# Computed distance to the site's neighbours, change in volume per atom and maximum gap near the Fermi level for a set of point defects in crystals that contain gallium

For each of 8 point defects in crystals that contain gallium, the distance to the site's neighbours, change in volume per atom and maximum gap near the Fermi level were calculated using PBE+D3 as implemented in GPAW, and the results are collected in the following table.

| crystal | crystal structure | defect | mean distance to neighbours (Å) | change in volume (%) | max. gap near the Fermi level (eV) |
|---|---|---|---|---|---|
| GaP | zinc blende | Pb-doped, cell of 32 atoms | 2.66 | 2.83 | 0.836 |
| Ga2SeS | R3m | 12.5% Cd | 2.53 | 0.84 | 0.558 |
| GaAlP2 | P3m1 | 4.17% Se | 2.53 | 0.79 | 1.161 |
| Ga2AsP | P-4m2 | S-doped, cell of 32 atoms | 2.49 | 1.11 | 0.708 |
| Ga4AsP3 | R-3m | Si-doped, cell of 32 atoms | 2.39 | -0.36 | 0.327 |
| AlGa2N3 | P3m1 | S-doped, cell of 24 atoms | 2.30 | 5.64 | 1.497 |
| GaN | wurtzite | P-doped, cell of 36 atoms | 2.24 | 3.41 | 1.275 |
| GaAlN2 | R-3m | 12.5% C | 2.09 | 1.83 | 1.430 |

The maximum gap near the Fermi level ranges from 0.327 eV for Si-doped Ga4AsP3 to 1.497 eV for S-doped AlGa2N3. There is a broad tendency for the change in volume per atom to increase with the maximum gap near the Fermi level: entries with a larger maximum gap near the Fermi level mostly show a larger change in volume per atom. GaAlP2 with 4.17% Se and S-doped Ga2AsP provide a counterexample. The maximum gap near the Fermi level of GaAlP2 with 4.17% Se is larger (1.161 eV against 0.708 eV), but the change in volume per atom of GaAlP2 with 4.17% Se is smaller (0.79 % against 1.11 %). The mean maximum gap near the Fermi level is 1.401 eV for the 3 crystals that contain nitrogen and 0.718 eV for those that do not.